Below are calculated values for 10 crystals of space group Pm that contain nitrogen. The table gives the band gap, formation energy and effective electron mass, computed with PBEsol in Quantum ESPRESSO 7.5.

```
crystal      band gap (eV)  formation energy (eV/atom)  electron mass (mₑ)
Rb2SeS2N2O3            1.0                     -0.5069                1.19
Si5PbN8                1.6                     -0.7471                0.55
GaIn2B5N8              0.9                     -0.4758                0.49
Si2GeN4                3.6                     -0.8917                0.42
YSc6Ga3N10             0.8                     -1.4313                0.41
Al3In2B3N8             1.9                     -0.7504                0.32
Si3Sn3N8               1.4                     -0.4143                0.29
ScAl4Ga3N8             3.0                     -1.1599                0.27
SiGe4SnN8              1.9                     -0.2479                0.26
Sc2ZnSnN4              0.8                     -0.8951                0.18
```

In this table, the band gap and the formation energy show no clear relation.